**Bulk modulus, shear modulus and mean nearest-neighbour distance for crystals that contain aluminium**

The values in the table are not measured but calculated: bulk modulus, shear modulus and mean nearest-neighbour distance for 18 crystals that contain aluminium, obtained with PET-OMat-S in UPET 0.3.1. Keep in mind that the mean atomic mass needs no calculation of this kind, since the formula alone fixes it.

| crystal | structure | mean atomic mass (u) | bulk modulus (GPa) | shear modulus (GPa) | mean nearest-neighbour distance (Å) |
|---|---|---|---|---|---|
| Nb4AlN5 | C2/m | 46.86 | 256 | 122.0 | 2.102 |
| Ta3Al2W3C4 | P-3m1 | 99.70 | 223 | 119.8 | 2.269 |
| AlGa4In3N8 | Pm | 47.65 | 147 | 82.5 | 1.985 |
| Al2Ga2PN3 | P3m1 | 33.30 | 137 | 76.8 | 1.997 |
| Al5Co2Ni3 | Cmmm | 42.89 | 163 | 73.7 | 2.477 |
| Lu2Al8Co | P4/mmm | 56.79 | 88 | 66.5 | 2.729 |
| YAl2InN4 | Pm | 39.21 | 138 | 64.5 | 1.972 |
| Al4NiPd | P4/mmm | 45.51 | 110 | 53.9 | 2.491 |
| Sc4AlInFe2 | Pmmm | 54.16 | 88 | 46.9 | 2.787 |
| Al2Ga2AsP3 | Pmm2 | 45.16 | 74 | 45.7 | 2.395 |
| Al6CoNiRu | P-3m1 | 42.29 | 115 | 39.1 | 2.458 |
| Al2In6SbN7 | Cm | 60.17 | 97 | 36.0 | 2.113 |
| AlIn3SbN3 | Pm | 66.90 | 78 | 35.4 | 2.058 |
| Al2SbP | P-4m2 | 51.67 | 63 | 35.1 | 2.494 |
| RbAlC2O6 | R-3 | 23.25 | 61 | 34.7 | 1.519 |
| Al5Ga3In2Sb10 | Pm | 89.57 | 43 | 24.9 | 2.709 |
| AlFeNiAg | F-43m | 62.35 | 133 | 24.3 | 2.615 |
| AlGa7Ag4 | Amm2 | 78.88 | 64 | 9.3 | 2.684 |

Of the crystals in the table, Nb4AlN5 has the highest bulk modulus, 256 GPa, and Al5Ga3In2Sb10 the lowest, 43 GPa. On the whole, a higher bulk modulus goes with a higher shear modulus in this table. Not every pair follows this. Although AlFeNiAg has a higher bulk modulus than Al2Ga2AsP3 (133 GPa against 74 GPa), its shear modulus is lower (24.3 GPa against 45.7 GPa). If we separate the 4 crystals that contain antimony from the rest, the mean bulk modulus is 70 GPa for the first group and 128 GPa for the second.